For 6 point defects in crystals that contain vanadium, we calculated the maximum atomic spin moment and density of states near the Fermi level with PBEsol as implemented in SIESTA 5.4.2. The crystal structures had been relaxed beforehand with a different method, r2SCAN.

| crystal | crystal structure | defect | max. spin moment of an atom (μB) | DOS within 0.4 eV of the Fermi level (states/eV per atom) |
|---|---|---|---|---|
| TaNbV2O8 | Cmm2 | V vacancy (site 2 of 2), cell of 23 atoms | 1.2 | 0.26 |
| NbV3O8 | Cmmm | O interstitial, cell of 25 atoms | 1.4 | 0.36 |
| Nb4VSe8 | P6_3/mmc | I-doped, cell of 26 atoms | 2.0 | 0.36 |
| V2AuPdS4 | P-3m1 | In-doped, cell of 32 atoms | 0.8 | 0.46 |
| VO2 | P4_2/mnm | Mo-doped, cell of 24 atoms | 1.3 | 0.52 |
| HfTi2VO8 | Cmm2 | O vacancy (site 4 of 4), cell of 23 atoms | 1.6 | 0.30 |

The density of states near the Fermi level is highest for Mo-doped VO2 and lowest for the V vacancy in TaNbV2O8. The density of states near the Fermi level does not follow the maximum atomic spin moment in any clear way here. A mean density of states near the Fermi level of 0.33 states/eV per atom is found for the 3 crystals that contain niobium, while the other crystals average 0.43 states/eV per atom.